Results for crystals with the antifluorite structure: elastic constant C44, bulk modulus and elastic constant C11

We calculate elastic constant C44, bulk modulus and elastic constant C11 for 15 crystals with the antifluorite structure with PET-OMat-S, running UPET, and list the results below.

| crystal | C44 (GPa) | bulk modulus (GPa) | C11 (GPa) |
|---|---|---|---|
| Ir2P | 34.2 | 272 | 552.38 |
| Co2P | 87.0 | 220 | 438.04 |
| Pd2Si | 40.2 | 157 | 194.70 |
| Al2Co | 45.0 | 117 | 175.15 |
| Zn2Pt | 16.9 | 96 | 114.44 |
| In2Pt | 24.8 | 87 | 112.66 |
| Mg2Pt | 17.6 | 74 | 104.94 |
| Mg2Ge | 35.4 | 51 | 103.88 |
| Ga2Au | 27.1 | 82 | 95.48 |
| In2Cu | 22.0 | 55 | 84.79 |
| Li2S | 32.6 | 41 | 84.32 |
| In2Au | 25.9 | 49 | 74.91 |
| Mg2Sn | 19.9 | 38 | 59.71 |
| Na2S | 13.8 | 30 | 50.56 |
| Cs2S | 4.2 | 13 | 25.71 |

We see a general tendency for a higher elastic constant C11 to go with a higher elastic constant C44. Not every pair follows the pattern. For Zn2Pt and Li2S, the elastic constants C11 are 114.44 GPa and 84.32 GPa, so Zn2Pt has the higher elastic constant C11, yet the elastic constants C44 are 16.9 GPa and 32.6 GPa, and the elastic constant C44 of Zn2Pt is the lower one. One more counterexample comes from Mg2Pt and In2Au. For elastic constant C11, we get 104.94 GPa for Mg2Pt and 74.91 GPa for In2Au. For elastic constant C44, we get 17.6 GPa for Mg2Pt and 25.9 GPa for In2Au. So Mg2Pt has the higher elastic constant C11 but the lower elastic constant C44.